## Calculated elastic constant C44, band gap, transverse speed of sound and elastic constant C11 of crystals with the rock-salt structure

This table gives 9 crystals with the rock-salt structure and their elastic constant C44, band gap, transverse speed of sound and elastic constant C11. All values come from r2SCAN calculations run in the unnamed plane-wave code.

| crystal | C44 (GPa) | band gap (eV) | transverse speed of sound (km/s) | C11 (GPa) |
|---|---|---|---|---|
| TiP | 65.9 | 0.00 | 4.64 | 337 |
| ZrC | 165.5 | 0.00 | 5.13 | 474 |
| LaN | 74.3 | 0.21 | 3.25 | 222 |
| ScN | 180.1 | 0.33 | 6.26 | 417 |
| InN | 135.1 | 0.42 | 3.60 | 294 |
| GaN | 235.3 | 1.16 | 4.68 | 369 |
| ZnO | 95.6 | 1.57 | 3.28 | 262 |
| BaS | 19.1 | 2.58 | 2.47 | 98 |
| KI | 4.0 | 4.58 | 1.47 | 30 |

Most crystals with a larger band gap show a lower elastic constant C11. GaN goes against this tendency when set beside LaN. Its band gap is larger (1.16 eV against 0.21 eV). Its elastic constant C11 is higher (369 GPa against 222 GPa).